## Shear modulus and isotopically pure lattice thermal conductivity at 300 K across crystals of three elements

The table below lists 10 crystals of three elements with their shear modulus and isotopically pure lattice thermal conductivity at 300 K, all calculated with PBEsol in VASP.

```
crystal	structure	shear modulus (GPa)	lattice thermal conductivity at 300 K, single isotopes (W/(m K))
AgBO2	I-42d	83.82	7.78
Ga3AsP2	I-4m2	49.63	38.19
AuSi2P3	Imm2	46.01	7.92
Al2GaAs3	Imm2	40.46	38.88
RbLuS2	R-3m	30.95	4.68
In4AsP3	P-4m2	30.91	32.74
ScBSe3	R-3c	28.40	2.51
BaSiF6	R-3m	27.66	3.06
Ga2HgS4	I-4	22.89	3.12
LiMgSb	P6_3mc	16.75	3.00
```

The shear modulus ranges from 16.75 GPa for LiMgSb up to 83.82 GPa for AgBO2. There is a tendency for the shear modulus to be higher where the isotopically pure lattice thermal conductivity at 300 K is higher. Al2GaAs3 and AgBO2 go against this: the isotopically pure lattice thermal conductivity at 300 K of Al2GaAs3 is higher (38.88 W/(m K) against 7.78 W/(m K)), yet its shear modulus is lower (40.46 GPa against 83.82 GPa).